Table of substitution energy and maximum gap near the Fermi level for tantalum-doped crystals that contain oxygen

The table lists the substitution energy and maximum gap near the Fermi level of 12 tantalum-doped crystals that contain oxygen, as calculated with r2SCAN in VASP 6.6.1.

| crystal | crystal structure | defect | substitution energy (eV) | max. gap near the Fermi level (eV) |
|---|---|---|---|---|
| WMoO6 | P4/nmm | Ta-doped, cell of 32 atoms | −1.47 | 0.5 |
| HfSnO4 | P-4m2 | Ta-doped, cell of 24 atoms | −3.46 | 1.9 |
| SnO2 | P4_2/mnm | Ta-doped, cell of 24 atoms | −2.85 | 2.0 |
| WSnO5 | Pm | Ta-doped, cell of 28 atoms | −1.25 | 2.0 |
| KNbO3 | R3m | Ta-doped, cell of 35 atoms | −0.59 | 2.7 |
| ScVO4 | I4_1/amd | Ta-doped, cell of 36 atoms | −0.57 | 3.1 |
| Ge2SnO6 | C2 | Ta-doped, cell of 36 atoms | −3.34 | 3.3 |
| ZrTi3O8 | Pm | Ta-doped, cell of 24 atoms | 1.43 | 3.5 |
| BaSrZr2O6 | I-42m | Ta-doped, cell of 40 atoms | 2.58 | 3.9 |
| NbAlO4 | C2/m | Ta-doped, cell of 36 atoms | −0.51 | 4.1 |
| Sr3V2O8 | R-3m | Ta-doped, cell of 26 atoms | −0.31 | 4.1 |
| YNbO4 | C2/c | Ta-doped, cell of 24 atoms | −0.43 | 4.1 |

- In general, the maximum gap near the Fermi level is larger where the substitution energy is higher.
- Not all crystals follow this pattern. For Ta-doped WSnO5, the substitution energy is −1.25 eV and thus higher than the −3.34 eV of Ta-doped Ge2SnO6, while the maximum gap near the Fermi level of Ta-doped WSnO5 (2.0 eV) is smaller than that of Ta-doped Ge2SnO6 (3.3 eV).
- A second departure is seen between Ta-doped ZrTi3O8 and Ta-doped NbAlO4. The substitution energy is higher for Ta-doped ZrTi3O8 (1.43 eV) than for Ta-doped NbAlO4 (−0.51 eV), whereas the maximum gap near the Fermi level is smaller for Ta-doped ZrTi3O8 (3.5 eV) than for Ta-doped NbAlO4 (4.1 eV).

All defects are taken as neutral. Their energies refer to atoms exchanged with the pure elements.